For 7 point defects in crystals that contain oxygen we have calculated the outward shift of the neighbours and defect formation energy with MACE-MPA-0, using MACE, and the results are collected in the following table.

```
crystal     crystal structure                                             defect  mean outward shift of neighbours (Å)  defect formation energy (eV)
Na2NbSbO6                  R3                Sb-on-Nb antisite, cell of 40 atoms                                -0.001                          3.58
BaZrO3                 I4/mcm                       Ba vacancy, cell of 29 atoms                                 0.092                          7.96
Ti4PbP6O24                R-3         Ti vacancy (site 2 of 2), cell of 34 atoms                                 0.331                         16.16
Mg3ZnO4                  Cmmm  Zn-on-Mg antisite (site 2 of 2), cell of 32 atoms                                 0.028                          2.83
MgZnO2                   R-3m                        O vacancy, cell of 27 atoms                                -0.088                          5.72
SiGeO4               P2_12_12                       Si vacancy, cell of 23 atoms                                 0.111                         12.78
MgZn3O4                 I-42m  Mg-on-Zn antisite (site 1 of 2), cell of 32 atoms                                -0.018                         -2.38
```

The defect formation energy spans a range from -2.38 eV for the Mg-on-Zn antisite in MgZn3O4 up to 16.16 eV for the Ti vacancy in Ti4PbP6O24. On the whole, the outward shift of the neighbours is larger where the defect formation energy is higher. This is a tendency, not a strict law.

Compare the O vacancy in MgZnO2 with the Zn-on-Mg antisite in Mg3ZnO4. The defect formation energy is 5.72 eV for the O vacancy in MgZnO2 and 2.83 eV for the Zn-on-Mg antisite in Mg3ZnO4, so that of the O vacancy in MgZnO2 is higher. Even so, the outward shift of the neighbours of the O vacancy in MgZnO2, -0.088 Å, is smaller than that of the Zn-on-Mg antisite in Mg3ZnO4, 0.028 Å. Among the 3 crystals that contain zinc, the mean defect formation energy is 2.06 eV. The remaining crystals have a mean of 10.12 eV. The energies below are for neutral defects, with the pure elements serving as the source and sink of atoms.